Calculated density, elastic constant C11 and elastic constant C12 for crystals of two elements

Below are calculated values of the density, elastic constant C11 and elastic constant C12 for 10 crystals of two elements, obtained with r2SCAN+D4 in VASP 6.6.1.

```
crystal,structure,density (g/cm³),C11 (GPa),C12 (GPa)
BiSe,P-3m1,7.93,80,29
Cu2O,Pn-3m,6.22,147,126
In2O,Pn-3m,6.47,90,52
CdTe,zinc blende,5.73,53,37
CdS,rock salt,5.97,139,59
CdSe,zinc blende,5.56,64,48
GaS,R-3m,3.88,109,42
LaSb,rock salt,6.19,137,16
MgO,zinc blende,2.85,161,116
GaSb,zinc blende,5.58,85,39
```

The density does not follow the elastic constant C12 in any evident way here. Across the table, the density ranges from 2.85 g/cm³ for MgO to 7.93 g/cm³ for BiSe.